# Crystals of space group P3m1 that contain sulfur: band gap and effective electron mass

Listed here are 17 crystals of space group P3m1 that contain sulfur together with their band gap and effective electron mass. The calculations used r2SCAN as implemented in VASP 6.6.1. The calculations start from structures already relaxed with PBEsol.

```
crystal        band gap (eV)  electron mass (mₑ)
Cd2HgSeS2              0.433               0.067
CdSnTeS                0.678               0.411
Mg8Hg4Te7Se4S          0.712               0.093
ZnHgS2                 0.875               0.112
CdPbTeS                0.906               0.395
AgSbSO                 0.924               0.928
InBiS2                 1.149               0.937
Zn2CdHgS4              1.204               0.147
Zn2Cd4Se3S3            1.241               0.139
Pb2SeS                 1.442               0.307
Cd2PbSeS2              1.449               0.758
Zn3Cd3SeS5             1.774               0.163
LaScS3                 2.156               1.561
Be3Cd3SeS5             2.186               0.277
Mg3Cd3SeS5             2.226               0.218
Mg2ZnCdS4              2.535               0.231
Mg8SeS7                3.448               0.272
```

No clear trend links effective electron mass to band gap in this set. The largest band gap in the table belongs to Mg8SeS7, at 3.448 eV, and the smallest to Cd2HgSeS2, at 0.433 eV.

The effective electron mass barely separates Be3Cd3SeS5 (0.277 mₑ) from Mg8SeS7 (0.272 mₑ), whereas the band gap does: 2.186 eV against 3.448 eV. Split by whether they contain magnesium, the crystals differ in mean band gap: 2.230 eV for those 4, 1.263 eV for the others.